Table of defect formation energy, outward shift of the neighbours and maximum shift of a host atom for point defects in crystals that contain titanium

Values of defect formation energy, outward shift of the neighbours and maximum shift of a host atom are given for 12 point defects in crystals that contain titanium. They were obtained from SevenNet-l3i5 calculations run in SevenNet 0.13.0.

| crystal | crystal structure | defect | defect formation energy (eV) | mean outward shift of neighbours (Å) | max. shift of a host atom (Å) |
|---|---|---|---|---|---|
| TiSiC2 | R3m | Si vacancy (site 2 of 4), cell of 47 atoms | 3.499 | 1.3 | 1.654 |
| HfTiO4 | Pc | Hf vacancy, cell of 23 atoms | 15.674 | 0.2 | 0.627 |
| Zr3TiO8 | I-42m | Zr vacancy (8-fold site), cell of 23 atoms | 15.492 | 0.2 | 0.445 |
| TiTaNbC3 | P3m1 | Ti vacancy, cell of 23 atoms | 6.349 | 0.1 | 0.101 |
| Ti3CN2 | Immm | C vacancy, cell of 29 atoms | 1.280 | 0.1 | 0.096 |
| HfTi2TaSi8 | Pm | Hf-on-Ti antisite (site 2 of 2), cell of 24 atoms | 0.031 | 0.1 | 0.082 |
| TiCrC2 | R-3m | Ti-on-Cr antisite, cell of 28 atoms | −1.695 | 0.0 | 0.071 |
| ZrTi2N3 | I4/mmm | N vacancy (next to 2 Ti and 4 Zr), cell of 29 atoms | 2.773 | 0.0 | 0.058 |
| Ti2Mo2C3 | R3m | Ti vacancy (site 2 of 2), cell of 27 atoms | 3.568 | 0.0 | 0.156 |
| TiTaAl3Ag | Amm2 | Al vacancy (site 2 of 3), cell of 35 atoms | 1.760 | 0.0 | 0.081 |
| BaSrHfTiO6 | F-43m | Sr-on-Ba antisite, cell of 40 atoms | −0.160 | 0.0 | 0.033 |
| ZrHfTi2O8 | C222 | Ti vacancy, cell of 35 atoms | 12.034 | −0.1 | 0.853 |

The maximum shift of a host atom ranges from 0.033 Å for the Sr-on-Ba antisite in BaSrHfTiO6 to 1.654 Å for the Si vacancy in TiSiC2. Crystals with a higher defect formation energy tend to have a larger maximum shift of a host atom. An exception is the Zr vacancy in Zr3TiO8: its defect formation energy is higher than that of the Si vacancy in TiSiC2 (15.492 eV against 3.499 eV), yet its maximum shift of a host atom is smaller (0.445 Å against 1.654 Å). The defect formation energy of the Si vacancy in TiSiC2, 3.499 eV, is close to that of the Ti vacancy in Ti2Mo2C3, 3.568 eV. Their maximum shift of a host atom differs markedly, 1.654 Å against 0.156 Å. All defects are taken as neutral, and their energies are for atoms exchanged with the pure elements.